## Crystals of space group R3m: band gap and mean nearest-neighbour distance

This table collects calculated band gap and mean nearest-neighbour distance for 15 crystals of space group R3m, obtained with HSE06+D3 in VASP.

```
crystal   band gap (eV)  mean nearest-neighbour distance (Å)
InBi3S6             1.6                                 2.71
CuCN                4.2                                 1.38
WS2                 1.7                                 2.39
InTe                1.0                                 2.81
InBiTe3             0.5                                 2.99
Bi2Te3              0.7                                 3.08
InBiSe3             1.3                                 2.78
InBiS3              1.9                                 2.65
Sb2TeSe2            0.6                                 2.89
TeCO                4.0                                 1.41
Mo4Se7S             1.5                                 2.46
In8SeS7             1.7                                 2.53
AgCN                4.7                                 1.45
In8Se7S             1.2                                 2.61
AuCN                4.4                                 1.41
```

The mean nearest-neighbour distance and the band gap tend to move in opposite directions: a larger mean nearest-neighbour distance usually goes with a smaller band gap. The tendency does not hold for InBiS3 and Mo4Se7S. Although the mean nearest-neighbour distance of InBiS3 is larger (2.65 Å against 2.46 Å), its band gap is larger (1.9 eV against 1.5 eV). The mean nearest-neighbour distance of Bi2Te3, 3.08 Å, is the largest value in the table, and that of CuCN, 1.38 Å, is the smallest.